A comparison of ionisation energy, band gap and electron affinity across films with (100) faces

Using PBE in SIESTA, I worked out the ionisation energy, band gap and electron affinity for 10 films with (100) faces, and these calculated values make up the table below. Before these calculations, the structures were relaxed using a different method, PBEsol.

<table>
<tr><th>crystal</th><th>crystal structure</th><th>film</th><th>ionisation energy (eV)</th><th>band gap (eV)</th><th>electron affinity (eV)</th></tr>
<tr><td>Si3Ge2(100)</td><td>C2/m</td><td>9.8 Å, H-capped</td><td>4.38</td><td>1.094</td><td>3.3</td></tr>
<tr><td>Sr2ZrTiO6(100)</td><td>I4/m</td><td>8.4 Å</td><td>5.71</td><td>2.964</td><td>2.7</td></tr>
<tr><td>Y2O3(100)</td><td>C2/m</td><td>11.3 Å</td><td>4.93</td><td>3.705</td><td>1.2</td></tr>
<tr><td>AlGaO3(100)</td><td>C2/m</td><td>11.7 Å</td><td>6.81</td><td>3.143</td><td>3.7</td></tr>
<tr><td>K5Br2Cl3(100)</td><td>Immm</td><td>6.7 Å</td><td>5.27</td><td>4.292</td><td>1.0</td></tr>
<tr><td>Sc2AlN3(100)</td><td>Cmc2_1</td><td>10.6 Å</td><td>2.32</td><td>1.112</td><td>1.2</td></tr>
<tr><td>GaInO3(100)</td><td>C2/m</td><td>12.7 Å</td><td>6.60</td><td>1.808</td><td>4.8</td></tr>
<tr><td>Zn4CdSe5(100)</td><td>I-4m2</td><td>4.0 Å</td><td>5.68</td><td>2.507</td><td>3.2</td></tr>
<tr><td>HfO2(100)</td><td>rutile</td><td>7.2 Å</td><td>7.42</td><td>3.832</td><td>3.6</td></tr>
<tr><td>HfGeO4(100)</td><td>I-4m2</td><td>7.7 Å</td><td>6.51</td><td>2.703</td><td>3.8</td></tr>
</table>

- The data suggest that the electron affinity tends to increase with the ionisation energy, even if not every crystal follows this.
- One exception concerns Sr2ZrTiO6(100) and Si3Ge2(100). The ionisation energy is higher for Sr2ZrTiO6(100) (5.71 eV) than for Si3Ge2(100) (4.38 eV), while the electron affinity of Sr2ZrTiO6(100), at 2.7 eV, is smaller than that of Si3Ge2(100), at 3.3 eV.
- A further exception is found with HfO2(100) and GaInO3(100). Here HfO2(100) has the higher ionisation energy (7.42 eV against 6.60 eV), yet its electron affinity is smaller than that of GaInO3(100) (3.6 eV against 4.8 eV).
- Looking at the ionisation energy, the two ends of the range are HfO2(100) at 7.42 eV and Sc2AlN3(100) at 2.32 eV.
- The mean ionisation energy is 6.33 eV for the 6 crystals that contain oxygen and 4.41 eV for all the others.